### Crystals that contain germanium: formation energy and maximum atomic spin moment

In this example, 8 crystals that contain germanium are compared. Their formation energy and maximum atomic spin moment were calculated with PBEsol, using GPAW. The mean atomic mass is not calculated in the same way as the other columns. It is obtained from the formula alone.

| crystal | mean atomic mass (u) | formation energy (eV/atom) | max. spin moment of an atom (μB) |
|---|---|---|---|
| MnGeS2 (P4/mmm) | 47.92 | -0.372 | 3.98 |
| MnAgPtGe (F-43m) | 107.63 | -0.030 | 3.66 |
| MnFeAgGe (F-43m) | 72.82 | 0.274 | 3.13 |
| Mn6GePb (P-6m2) | 76.18 | 0.227 | 1.64 |
| Co5Ru2Si2Ge2 (P3m1) | 63.48 | -0.211 | 1.30 |
| RuGePb2O6 (I4/m) | 68.41 | -1.168 | 1.25 |
| Cu2SiGeO6 (R3) | 32.38 | -1.456 | 0.64 |
| Cu4SiGeO8 (P3m1) | 34.49 | -1.099 | 0.63 |

A higher mean atomic mass mostly goes with a higher formation energy in this table, but not in every case. The trend does not hold everywhere. Compared with MnFeAgGe, MnAgPtGe has a higher mean atomic mass (107.63 u against 72.82 u), but its formation energy is lower (-0.030 eV/atom against 0.274 eV/atom). A second case of this kind is given by RuGePb2O6 and MnGeS2. The mean atomic mass is 68.41 u for RuGePb2O6 and 47.92 u for MnGeS2, so it is higher for RuGePb2O6. The formation energy, however, is -1.168 eV/atom for RuGePb2O6 and -0.372 eV/atom for MnGeS2, which means that it is lower for RuGePb2O6. Of all crystals in the table, MnFeAgGe has the highest formation energy, 0.274 eV/atom, while Cu2SiGeO6 has the lowest formation energy, -1.456 eV/atom. For the 3 crystals that contain oxygen, the formation energy averages -1.241 eV/atom. The remaining crystals average -0.022 eV/atom.